The following table gives calculated values for the band gap, effective electron mass and effective hole mass of 12 crystals that contain indium. All values come from PBE calculations performed in VASP 6.6.1.

| crystal | structure | band gap (eV) | electron mass (mₑ) | hole mass (mₑ) |
|---|---|---|---|---|
| Al3GaIn2P2N4 | P1 | 1.4 | 0.157 | 0.7 |
| ScGaInN3 | C2/m | 1.7 | 0.209 | 0.5 |
| Al5In3As2P6 | C2 | 1.6 | 0.389 | 0.2 |
| Sr2InSbN4 | C2/m | 0.4 | 0.123 | 0.8 |
| AlGa3In2P6 | Cm | 1.0 | 0.098 | 0.2 |
| YGa2InO6 | P-3m1 | 1.7 | 0.284 | 2.0 |
| In4Te2SeS | Pm | 0.7 | 0.232 | 0.9 |
| InAlN2 | Pna2_1 | 1.5 | 0.183 | 0.5 |
| YIn2N3 | Cmcm | 0.5 | 0.214 | 0.7 |
| AlIn3P4 | Pmm2 | 1.0 | 0.085 | 0.2 |
| In6AsP5 | R3 | 0.3 | 0.030 | 0.1 |
| BaLaInO4 | I4mm | 2.9 | 0.680 | 1.0 |

Among the crystals in the table, BaLaInO4 has the largest effective electron mass, at 0.680 mₑ, while In6AsP5 has the smallest, at 0.030 mₑ. As a rule, those crystals whose effective electron mass is larger also have a band gap that is larger. An exception is In4Te2SeS compared with Al3GaIn2P2N4. Its effective electron mass is larger: 0.232 mₑ versus 0.157 mₑ. Its band gap is smaller: 0.7 eV versus 1.4 eV. Similarly, whereas YIn2N3 has a larger effective electron mass than AlGa3In2P6 (0.214 mₑ and 0.098 mₑ respectively), the band gap of YIn2N3 is smaller than that of AlGa3In2P6, with values of 0.5 eV and 1.0 eV.